### Computed values of degree of spin polarisation near the Fermi level, net spin moment per atom and Fermi velocity for crystals that contain iron

I used SIESTA 5.4.2 with PW91 to calculate the degree of spin polarisation near the Fermi level, net spin moment per atom and Fermi velocity of 10 crystals that contain iron. The table collects the results. The structures used here were relaxed beforehand with PBE. The column with the mean atomic mass is taken from the formula, not from the calculations.

```
crystal,degree of spin polarisation (%),mean atomic mass (u),net moment per atom (μB),mean Fermi velocity (×10⁵ m/s)
MnFeNi2 (Pmmm),53.42,57,1.9,3.4
MnFeCo2 (P4/mmm),60.77,57,2.3,3.0
FeNi (WC type),61.60,57,1.7,3.4
FeCoNiPd (Pmmm),61.59,70,1.4,3.5
ZnCdFeNi (Pmm2),49.27,73,0.8,3.5
FePd (WC type),72.92,81,1.6,3.2
FeMo2 (Fmmm),10.38,83,0.7,5.3
ZnFeNiAu (Pmm2),63.00,94,0.8,2.8
FeNiPdPt (Pmmm),56.18,104,1.2,3.4
FePt (WC type),60.14,125,1.6,3.6
```

The degree of spin polarisation near the Fermi level ranges from 10.38 % for FeMo2 to 72.92 % for FePd. Crystals with a higher Fermi velocity mostly have a lower degree of spin polarisation near the Fermi level. The tendency does not hold for FeCoNiPd and MnFeNi2. The Fermi velocity of FeCoNiPd is higher (3.5 ×10⁵ m/s against 3.4 ×10⁵ m/s), but its degree of spin polarisation near the Fermi level (61.59 %) is higher than that of MnFeNi2 (53.42 %). In the series FeNi 61.60 %, FePd 72.92 %, FePt 60.14 %, only one element changes, but the degree of spin polarisation near the Fermi level neither rises nor falls all the way.